The calculations used PBEsol in the unnamed code and cover 6 point defects in crystals that contain tin. For each, the table gives the density of states near the Fermi level and defect formation energy.

| crystal | crystal structure | defect | DOS within 0.4 eV of the Fermi level (states/eV per atom) | defect formation energy (eV) |
|---|---|---|---|---|
| Cu3Sn | P6_3/mmc | Cu-on-Sn antisite, cell of 24 atoms | 0.29 | 0.4 |
| CuSn | NiAs type | O interstitial, cell of 33 atoms | 0.32 | -0.4 |
| Sn4As3 | R-3m | Sn interstitial, cell of 29 atoms | 0.36 | 2.0 |
| Mg3Sn | P6_3/mmc | Mg interstitial, cell of 25 atoms | 0.37 | 1.8 |
| Cu6SnO8 | Fm-3m | Cu interstitial, cell of 31 atoms | 0.48 | 2.0 |
| Y4Sn3 | I-43d | Y vacancy, cell of 27 atoms | 0.59 | 3.1 |

On the whole, the density of states near the Fermi level and the defect formation energy rise together, with a higher density of states near the Fermi level mostly matching a higher defect formation energy. The O interstitial in CuSn and the Cu-on-Sn antisite in Cu3Sn run against this tendency. The O interstitial in CuSn has the higher density of states near the Fermi level of the two (0.32 states/eV per atom against 0.29 states/eV per atom), yet its defect formation energy is lower (-0.4 eV against 0.4 eV). Separating the 3 crystals that contain copper from the rest gives mean defect formation energy values of 0.7 eV and 2.3 eV, respectively. The highest defect formation energy in the table belongs to the Y vacancy in Y4Sn3, at 3.1 eV, and the lowest defect formation energy to the O interstitial in CuSn, at -0.4 eV. All defects are neutral. Their energies refer to atoms exchanged with the pure elements.